### Calculated band gaps for crystals that contain oxygen

For 8 crystals that contain oxygen, the band gaps were calculated at the HSE06 level using the unnamed code. The results are collected in the following table. Structural relaxation was carried out separately, with r2SCAN, prior to these calculations. The mean atomic mass column is derived from the formula of each crystal, not calculated.

```
crystal,mean atomic mass (u),band gap (eV)
Sc3O (P6_322),38,0.000
LiTaO3 (R3c),47,5.423
MgO (rock salt),20,6.541
Ca2CuCl2O2 (I4/mmm),35,0.000
ScZnGaO4 (R3m),35,4.213
GeO2 (P4_12_12),35,5.449
SiO2 (I-42d),20,7.720
CdCoO2 (P4/nmm),51,0.000
```

In general, the higher the mean atomic mass, the smaller the band gap, although the trend is not strict. The trend does not hold for every pair. LiTaO3 has the higher mean atomic mass (47 u against 35 u), yet its band gap is larger than that of Ca2CuCl2O2 (5.423 eV against 0.000 eV).